Results for crystals of space group P4/mmm: formation energy and mean nearest-neighbour distance

The table lists the formation energy and mean nearest-neighbour distance of 17 crystals of space group P4/mmm, calculated with r2SCAN in VASP 6.6.1.

| crystal | formation energy (eV/atom) | mean nearest-neighbour distance (Å) |
|---|---|---|
| Re3MoO12 | -1.7636 | 1.876 |
| MgZrAl2O6 | -2.9975 | 1.950 |
| Sc2ZnGeO6 | -2.1343 | 1.970 |
| CaYFe2O5 | -2.4849 | 2.081 |
| Sr3Hf2TaO9 | -3.5164 | 2.202 |
| ZrVN2 | -1.5714 | 2.218 |
| ZrHfSn2O6 | -2.5770 | 2.227 |
| LaNbSn2O6 | -1.9157 | 2.243 |
| TiNbCo6 | -0.0537 | 2.512 |
| Tl2SnPbF6 | -2.1391 | 2.523 |
| NiRu | 0.1803 | 2.570 |
| Ta3Si5 | 0.1734 | 2.720 |
| NbZnAu6 | -0.0199 | 2.814 |
| BaPd2Bi2 | -0.5678 | 2.976 |
| SrMgTe2 | -1.3741 | 3.199 |
| Y6SnPb | -0.3828 | 3.415 |
| LaPbBi2 | -0.6075 | 3.478 |

For most crystals in the table, a higher formation energy is accompanied by a larger mean nearest-neighbour distance. An exception to this tendency is NiRu: its formation energy is higher than that of LaPbBi2 (0.1803 eV/atom against -0.6075 eV/atom), yet its mean nearest-neighbour distance is smaller (2.570 Å against 3.478 Å).

An additional exception is observed when Re3MoO12 is compared with ZrHfSn2O6. The formation energy of Re3MoO12 is higher (-1.7636 eV/atom against -2.5770 eV/atom), whereas its mean nearest-neighbour distance (1.876 Å) is smaller than that of ZrHfSn2O6 (2.227 Å). The 7 crystals that contain oxygen have a mean formation energy of -2.4842 eV/atom, the remaining ones a mean of -0.6363 eV/atom.